**Point defects in crystals that contain oxygen: gap between filled and empty levels, maximum atomic spin moment and distance to the site's neighbours**

I calculated the gap between filled and empty levels, maximum atomic spin moment and distance to the site's neighbours of 17 point defects in crystals that contain oxygen with PBE+D3(BJ), running VASP 6.6.1, and set out the values in the table below.

| crystal | crystal structure | defect | gap between filled and empty levels (eV) | max. spin moment of an atom (μB) | mean distance to neighbours (Å) |
|---|---|---|---|---|---|
| HfO2 | CdI2 type | As-doped, cell of 27 atoms | 0.000 | 0.278 | 2.731 |
| H2O | I4_1/amd | 6.25% N | 0.000 | 0.348 | 1.041 |
| V2O5 | Pmmn | 5% N | 0.279 | 0.470 | 1.670 |
| ZnPb3O4 | P4mm | 8.33% In | 0.264 | 0.256 | 2.208 |
| SnP2O6 | R3 | 12.5% Si | 0.819 | 0.125 | 1.610 |
| NiO2 | P-3m1 | Cu-doped, −0.5% biaxial strain in the (0001) plane, cell of 27 atoms | 0.000 | 0.368 | 1.929 |
| LiHO | P4/nmm | Mn-doped, −1% biaxial strain in the (001) plane, cell of 24 atoms | 0.000 | 3.733 | 2.062 |
| VAsO5 | Pmn2_1 | Mo-doped, cell of 28 atoms | 0.341 | 0.578 | 1.910 |
| SiO2 | I4/mcm | B-doped, cell of 24 atoms | 0.184 | 0.183 | 1.507 |
| AlInO3 | R3m | 8.33% N | 0.083 | 0.385 | 1.912 |
| WMoO4 | P-6m2 | 6.25% F, −1% biaxial strain in the (0001) plane | 0.000 | 0.266 | 2.188 |
| CaH2O2 | P-3m1 | P-doped, cell of 30 atoms | 0.000 | 0.357 | 1.413 |
| CrO3 | Ama2 | 12.5% V | 0.512 | 0.533 | 1.734 |
| CdH2O2 | P-3m1 | 25% Ag | 0.000 | 0.445 | 2.338 |
| SnPbO2 | P4/nmm | 6.25% N, +1.6% biaxial strain in the (001) plane | 0.000 | 0.209 | 2.296 |
| MgZnO2 | Pmma | Mn-doped, cell of 32 atoms | 0.000 | 4.328 | 2.101 |
| BiIO | P4/nmm | Ti-doped, cell of 24 atoms | 0.016 | 0.773 | 2.022 |

No crystal in the table exceeds Mn-doped MgZnO2 in maximum atomic spin moment (4.328 μB), and none falls below SnP2O6 with 12.5% Si (0.125 μB). For these crystals, gap between filled and empty levels and maximum atomic spin moment seem to vary independently of one another.